Distance to the site's neighbours and substitution energy for point defects in crystals that contain aluminium

The distance to the site's neighbours and substitution energy below were calculated for 12 point defects in crystals that contain aluminium with PBEsol, using the unnamed plane-wave code.

| crystal | crystal structure | defect | mean distance to neighbours (Å) | substitution energy (eV) |
|---|---|---|---|---|
| GaAlN2 | P3m1 | Ge-doped, cell of 48 atoms | 2.231 | 6.30 |
| LaAlO3 | R-3c | Hg-doped, cell of 70 atoms | 2.147 | 10.83 |
| Al4CoNi3 | P4/mmm | Au-doped, cell of 64 atoms | 2.574 | 1.05 |
| ScAl2N3 | P6_3mc | Si-doped, cell of 36 atoms | 1.754 | 1.48 |
| AlGaIn2N4 | P2_1 | Fe-doped, cell of 32 atoms | 1.984 | 2.08 |
| Al3Pt2 | P-3m1 | Ga-doped, −0.8% biaxial strain in the (0001) plane, cell of 45 atoms | 2.799 | 0.61 |
| AlCo2Si2 | P-3m1 | Fe-doped, cell of 45 atoms | 2.444 | 0.47 |
| ZnAl2O4 | spinel | Co-doped, cell of 28 atoms | 1.945 | 2.12 |
| TiAl2 | Cmmm | Nb-doped, cell of 36 atoms | 2.826 | 0.20 |
| AlCu | C2/m | Ga-doped, cell of 30 atoms | 2.720 | 0.21 |
| NbAlRu2 | Heusler | Co-doped, cell of 32 atoms | 2.626 | 0.77 |
| AlGa7As8 | Pm | Ge-doped, cell of 32 atoms | 2.417 | 1.14 |

By and large, the crystals with the larger distance to the site's neighbours are those with the lower substitution energy. Compare Ge-doped GaAlN2 with Si-doped ScAl2N3. With 2.231 Å, Ge-doped GaAlN2 has the larger distance to the site's neighbours (against 1.754 Å), yet its substitution energy of 6.30 eV is higher than the 1.48 eV of Si-doped ScAl2N3. Of all entries, Hg-doped LaAlO3 has the highest substitution energy (10.83 eV) and Nb-doped TiAl2 the lowest (0.20 eV). Each defect is neutral, and its energy refers to exchange of atoms with the pure elements.